Listed below are the refractive index, density and lattice parameter a of 8 crystals of space group P-43m. All values were obtained from r2SCAN+D4 calculations in the unnamed plane-wave code.

| crystal | long-wavelength refractive index | density (g/cm³) | a (Å) |
|---|---|---|---|
| Cd4SeS3 | 2.40 | 5.00 | 5.919 |
| Zn4SeS3 | 2.38 | 4.51 | 5.437 |
| ZnCd3S4 | 2.35 | 4.68 | 5.731 |
| Zn3CdS4 | 2.34 | 4.38 | 5.490 |
| Al3InN4 | 2.21 | 4.55 | 4.511 |
| Be4S3O | 2.20 | 2.54 | 4.595 |
| Be4SO3 | 1.91 | 2.83 | 4.084 |
| CuBC4N4 | 1.77 | 1.91 | 5.371 |

Of the crystals in the table, Cd4SeS3 has the highest density (5.00 g/cm³) and CuBC4N4 the lowest density (1.91 g/cm³). A higher density is mostly accompanied by a higher refractive index in this table. Although the density of ZnCd3S4 (4.68 g/cm³) is higher than that of Zn4SeS3 (4.51 g/cm³), the refractive index of ZnCd3S4 (2.35) is lower than that of Zn4SeS3 (2.38). For the 3 crystals that contain cadmium, the mean density is 4.69 g/cm³. For the remaining crystals it is 3.27 g/cm³.